Below are density, elastic constant C12 and elastic constant C44 of 8 crystals of the CsCl type that contain silver, calculated with PBEsol using VASP 6.6.1. The column of mean atomic mass is taken from the formulas alone.

<table>
<tr><th>crystal</th><th>density (g/cm³)</th><th>C12 (GPa)</th><th>C44 (GPa)</th><th>mean atomic mass (u)</th></tr>
<tr><td>AgHg</td><td>13.6</td><td>92</td><td>37.35</td><td>154.2</td></tr>
<tr><td>GdAg</td><td>9.3</td><td>58</td><td>35.75</td><td>132.6</td></tr>
<tr><td>InAg</td><td>9.2</td><td>75</td><td>1.42</td><td>111.3</td></tr>
<tr><td>CdAg</td><td>10.1</td><td>96</td><td>58.30</td><td>110.1</td></tr>
<tr><td>ZnAg</td><td>9.5</td><td>112</td><td>67.40</td><td>86.6</td></tr>
<tr><td>CuAg</td><td>10.1</td><td>138</td><td>81.64</td><td>85.7</td></tr>
<tr><td>CoAg</td><td>10.2</td><td>163</td><td>123.37</td><td>83.4</td></tr>
<tr><td>NaAg</td><td>5.1</td><td>31</td><td>24.92</td><td>65.4</td></tr>
</table>

As a rule, the entries with a higher elastic constant C12 are also those with a higher elastic constant C44. InAg and GdAg go against this: InAg has the higher elastic constant C12 of the two (75 GPa against 58 GPa), yet its elastic constant C44 is lower, 1.42 GPa against 35.75 GPa. The highest elastic constant C44 in the table belongs to CoAg, at 123.37 GPa, and the lowest to InAg, at 1.42 GPa.